## Calculated distance to the site's neighbours and maximum atomic spin moment for point defects in crystals that contain sulfur

Listed below are 10 point defects in crystals that contain sulfur together with their distance to the site's neighbours and maximum atomic spin moment. The values come from PBEsol calculations performed in the unnamed code.

| crystal | crystal structure | defect | mean distance to neighbours (Å) | max. spin moment of an atom (μB) |
|---|---|---|---|---|
| ZnS | P6_3mc | Ti-doped, cell of 48 atoms | 2.39 | 1.306 |
| CdS | wurtzite | Ge-doped, cell of 48 atoms | 2.63 | 0.502 |
| CdSbS2Br | C2/m | 25% Se | 2.68 | 0.421 |
| CuCSN | R3m | Al-doped, cell of 52 atoms | 1.73 | 0.390 |
| Sb6Te4Se4S | – | 5.56% Si, sheet | 2.68 | 0.138 |
| Mn2SeS | C2/m | Br-doped, +3.6% biaxial strain in the (11-20) plane, cell of 36 atoms | 2.78 | 3.903 |
| PdS | P4_2/m | Fe-doped, cell of 32 atoms | 2.25 | 2.066 |
| LaGaS2O | Pbcm | P-doped, cell of 40 atoms | 2.25 | 0.260 |
| Zn3CdSO3 | Pm | Ag-doped, +1.5% biaxial strain in the (001) plane, cell of 32 atoms | 2.33 | 0.266 |
| ZnCu2SiS4 | Pmn2_1 | In-doped, cell of 32 atoms | 2.62 | 0.206 |

Among the crystals listed, Br-doped Mn2SeS has the largest maximum atomic spin moment, at 3.903 μB, while Sb6Te4Se4S with 5.56% Si has the smallest, at 0.138 μB. The maximum atomic spin moments and distances to the site's neighbours listed here do not follow each other in any evident way.